This table holds calculated values, not measured ones: the mean nearest-neighbour distance and bulk modulus of 8 crystals that contain aluminium, obtained with PBE in the unnamed code. The mean atomic mass is given by the formula and does not depend on the calculations.

| crystal | mean nearest-neighbour distance (Å) | bulk modulus (GPa) | mean atomic mass (u) |
|---|---|---|---|
| Al2O3 (Fdd2) | 1.8228 | 191.8 | 20 |
| Mg5ZnAl2 (Amm2) | 2.9679 | 46.2 | 30 |
| Al2Ni (I4/mmm) | 2.5491 | 124.7 | 38 |
| K2NaAlAsP (Ima2) | 2.8303 | 22.7 | 39 |
| Al2GaIn3N6 (C2/m) | 2.1597 | 191.7 | 46 |
| AlInP2 (Cm) | 2.4286 | 70.6 | 51 |
| La2AlGa3Ni2 (Cmmm) | 2.6457 | 82.7 | 79 |
| Al2Ga2Sb3As (R3m) | 2.6126 | 49.3 | 79 |

The highest bulk modulus in the table belongs to Al2O3, at 191.8 GPa, and the lowest to K2NaAlAsP, at 22.7 GPa. Crystals with a higher bulk modulus mostly have a smaller mean nearest-neighbour distance. Compare Mg5ZnAl2 with K2NaAlAsP. Although Mg5ZnAl2 has the higher bulk modulus, 46.2 GPa against 22.7 GPa, its mean nearest-neighbour distance of 2.9679 Å is larger than that of K2NaAlAsP, 2.8303 Å.